## Computed values for films that contain molybdenum: density of states near the Fermi level, work function and surface energy

Below, 12 films that contain molybdenum are compared by their density of states near the Fermi level, work function and surface energy, each calculated with PBE as implemented in CP2K.

| crystal | crystal structure | film | DOS within 0.2 eV of the Fermi level (states/eV per atom) | work function (eV) | surface energy (J/m²) |
|---|---|---|---|---|---|
| IrMoO5(010) | Amm2 | 9.9 Å | 0.31 | 5.350 | 0.68 |
| Ni2Mo(001) | Immm | 11.4 Å | 1.09 | 4.991 | 2.56 |
| RuMoN2(100) | Pnnm | 4.9 Å | 0.72 | 4.936 | 0.75 |
| WMoSi2Ge2(010) | Cm | 9.8 Å | 0.58 | 4.748 | 2.25 |
| Mo2N(10-10) | P6_3/mmc | 5.0 Å | 0.64 | 4.703 | 2.55 |
| TaWMo(010) | Cmmm | 6.8 Å | 1.09 | 4.689 | 3.12 |
| VMoAs2(10-10) | P-3m1 | 5.7 Å | 0.88 | 4.681 | 1.14 |
| TiMo(010) | Cmmm | 7.0 Å | 1.27 | 4.549 | 2.19 |
| NbMo2(0001) | CdI2 type | 14.0 Å | 0.81 | 4.000 | 3.12 |
| HfMoN2(11-20) | P-6m2 | 8.9 Å | 0.45 | 3.970 | 2.07 |
| TaMoCN(11-20) | P3m1 | 7.3 Å | 0.41 | 3.954 | 2.67 |
| WMoN2(11-20) | P3m1 | 4.4 Å | 0.48 | 3.666 | 1.31 |

The work function spans from 3.666 eV for WMoN2(11-20) up to 5.350 eV for IrMoO5(010). Knowing the surface energy of a crystal here tells us little about its work function. On average, the work function comes to 4.246 eV for the 5 crystals that contain nitrogen and to 4.715 eV for the others.